Below are the effective electron mass, minimum direct gap and effective hole mass of 12 crystals of three elements. These were computed, not measured. We used PBE+rVV10L as run in VASP 6.6.1. We did not relax the structures here. That had been done earlier with PBE.

| crystal | structure | electron mass (mₑ) | minimum direct gap (eV) | hole mass (mₑ) |
|---|---|---|---|---|
| ZnCdTe2 | R3m | 0.06 | 0.58 | 0.14 |
| Cd6SeS5 | P3m1 | 0.10 | 0.64 | 0.34 |
| Cd2SeS | P-4m2 | 0.08 | 0.65 | 0.19 |
| Mn2AsCl | P-6m2 | 1.69 | 0.82 | 0.83 |
| Ga5InP6 | Cm | 0.09 | 1.08 | 0.19 |
| Zn6SeS5 | P3m1 | 0.15 | 1.43 | 0.41 |
| Sc3In2N5 | R-3m | 0.62 | 1.84 | 0.41 |
| ScNbO4 | Cmmm | 0.85 | 2.14 | 2.22 |
| ZnAl2S4 | spinel | 0.43 | 2.46 | 0.64 |
| La2MgO4 | I4/mmm | 0.57 | 2.57 | 1.88 |
| Mg6SeS5 | P3m1 | 0.24 | 2.62 | 0.72 |
| YAlO3 | cubic perovskite | 0.46 | 3.42 | 0.74 |

Of all the crystals, Mn2AsCl reached the largest effective electron mass: 1.69 mₑ. ZnCdTe2 had the smallest effective electron mass: 0.06 mₑ. A larger effective hole mass generally went with a larger effective electron mass. This was a tendency, not a strict rule. Compare Mg6SeS5 with Sc3In2N5. The effective hole mass of Mg6SeS5 was 0.72 mₑ, that of Sc3In2N5 was 0.41 mₑ. The effective electron mass came to 0.24 mₑ and 0.62 mₑ. So the effective electron mass of Mg6SeS5 was smaller, against the tendency.